# Point defects in crystals that contain carbon: outward shift of the neighbours, maximum shift of a host atom and defect formation energy

The outward shift of the neighbours, maximum shift of a host atom and defect formation energy of 8 point defects in crystals that contain carbon were calculated with PET-OMat-S in UPET 0.3.1, and the results are collected in the following table.

```
crystal    crystal structure                                                defect  mean outward shift of neighbours (Å)  max. shift of a host atom (Å)  defect formation energy (eV)
SiC                     P3m1            Si vacancy (site 4 of 5), cell of 39 atoms                                  0.19                          0.210                           7.0
Ti5Al2C3                R-3m             C vacancy (site 1 of 2), cell of 39 atoms                                  0.06                          0.066                           2.5
Ti2CN                   R-3m            Ti vacancy (next to 6 C), cell of 31 atoms                                  0.04                          0.055                           7.3
Ti4AlInC2              P-6m2     Al-on-Ti antisite (site 1 of 2), cell of 32 atoms                                  0.01                          0.019                           1.9
TiMoSi2C4               P3m1      C-on-Si antisite (site 2 of 2), cell of 32 atoms                                 -0.23                          0.280                           3.9
Si2Ge3C                 P3m1  Ge vacancy (next to 3 Ge and 1 Si), cell of 23 atoms                                 -0.30                          0.374                           1.4
Si3Ge2C                 P3m1      C-on-Si antisite (next to 1 C), cell of 24 atoms                                 -0.33                          0.330                           1.2
SnC              zinc blende                    C-on-Sn antisite, cell of 32 atoms                                 -0.50                          0.500                           5.1
```

The outward shift of the neighbours ranges from -0.50 Å for the C-on-Sn antisite in SnC to 0.19 Å for the Si vacancy in SiC. Outward shift of the neighbours and maximum shift of a host atom are negatively correlated in this set: crystals whose outward shift of the neighbours is larger mostly have a smaller maximum shift of a host atom.

One exception concerns the Si vacancy in SiC and the Al-on-Ti antisite in Ti4AlInC2. The outward shift of the neighbours is larger for the Si vacancy in SiC (0.19 Å) than for the Al-on-Ti antisite in Ti4AlInC2 (0.01 Å), whereas the maximum shift of a host atom is larger for the Si vacancy in SiC (0.210 Å) than for the Al-on-Ti antisite in Ti4AlInC2 (0.019 Å). Among the entries, 4 crystals contain titanium. Their mean outward shift of the neighbours is -0.03 Å, against -0.23 Å for the rest of the table.